**Crystals that contain tin compared by bulk modulus and mean nearest-neighbour distance**

We calculated the bulk modulus and mean nearest-neighbour distance of 11 crystals that contain tin with AM05, running the calculations in SIESTA. The table gathers the results. The mean atomic mass was not calculated in the usual sense. You can get it from the formula alone.

| crystal | structure | bulk modulus (GPa) | mean nearest-neighbour distance (Å) | mean atomic mass (u) |
|---|---|---|---|---|
| Ba6GeSnO2 | Fm-3m | 41 | 2.921 | 104.7 |
| Mg2Sn | antifluorite | 44 | 2.932 | 55.8 |
| SnTe | rock salt | 46 | 3.171 | 123.2 |
| MgSn2As2 | R-3m | 52 | 2.793 | 82.3 |
| SnClF | P4/nmm | 54 | 2.675 | 57.7 |
| GeSn2S3 | P-3m1 | 62 | 2.805 | 67.7 |
| Si3Sn | P-4m2 | 74 | 2.444 | 50.7 |
| SnP | rock salt | 79 | 2.776 | 74.8 |
| BaSnO3 | R-3 | 95 | 2.205 | 60.8 |
| BaSnO3 | cubic perovskite | 131 | 2.251 | 60.8 |
| SrSnO3 | cubic perovskite | 149 | 2.216 | 50.9 |

Sort the rows by mean nearest-neighbour distance and the bulk modulus mostly drops as you go, so a larger mean nearest-neighbour distance usually means a lower bulk modulus. Not every pair follows this rule. SnTe has a larger mean nearest-neighbour distance than Ba6GeSnO2 (3.171 Å against 2.921 Å), yet its bulk modulus is higher: 46 GPa against 41 GPa. A mean bulk modulus of 104 GPa for the 4 crystals that contain oxygen stands against 59 GPa for all the others. For BaSnO3 (R-3), the mean nearest-neighbour distance is 2.205 Å and the bulk modulus is 95 GPa. For SrSnO3, the mean nearest-neighbour distance is 2.216 Å, close to that of BaSnO3 (R-3), but the bulk modulus is 149 GPa.